### Values of surface energy and mean nearest-neighbour distance for films with (11-20) faces

The table lists 12 films with (11-20) faces together with their surface energy and mean nearest-neighbour distance. All values were calculated with PET-MAD-S 1.6+D3(BJ) in UPET.

\begin{tabular}{lrrrr}
\hline
crystal & crystal structure & film & surface energy (J/m²) & mean nearest-neighbour distance (Å) \\
\hline
ScAl2InN4(11-20) & R-3m & 6.2 Å & 2.6 & 1.94 \\
AlBN2(11-20) & R3m & 4.3 Å & 1.9 & 1.57 \\
GaInN2(11-20) & P3m1 & 10.1 Å & 1.6 & 1.96 \\
Al2CS(11-20) & R3m & 6.9 Å & 1.5 & 1.98 \\
CaCd2As2(11-20) & P-3m1 & 6.6 Å & 1.0 & 2.73 \\
AlGa3As3P(11-20) & R3m & 9.9 Å & 0.9 & 2.39 \\
ZnS(11-20) & wurtzite & 11.3 Å & 0.7 & 2.28 \\
Zn3Cd2S5(11-20) & R3m & 5.9 Å & 0.6 & 2.32 \\
ZnInAsSe(11-20) & R3m & 8.3 Å & 0.6 & 2.47 \\
CdZnS2(11-20) & R3m & 9.9 Å & 0.6 & 2.34 \\
BaCaF4(11-20) & R-3m & 4.1 Å & 0.5 & 2.30 \\
ZnHgTeSe(11-20) & R3m & 6.6 Å & 0.3 & 2.54 \\
\hline
\end{tabular}

- Compare the columns for surface energy and mean nearest-neighbour distance. Where the surface energy is higher, the mean nearest-neighbour distance is mostly smaller.
- The tendency does not hold everywhere. Take CaCd2As2(11-20) and BaCaF4(11-20). The surface energy of CaCd2As2(11-20) is 1.0 J/m² and that of BaCaF4(11-20) is 0.5 J/m², so CaCd2As2(11-20) has the higher surface energy. Even so, the mean nearest-neighbour distance of CaCd2As2(11-20) is larger than that of BaCaF4(11-20), 2.73 Å compared with 2.30 Å.
- The mean nearest-neighbour distance is largest for CaCd2As2(11-20) (2.73 Å) and smallest for AlBN2(11-20) (1.57 Å).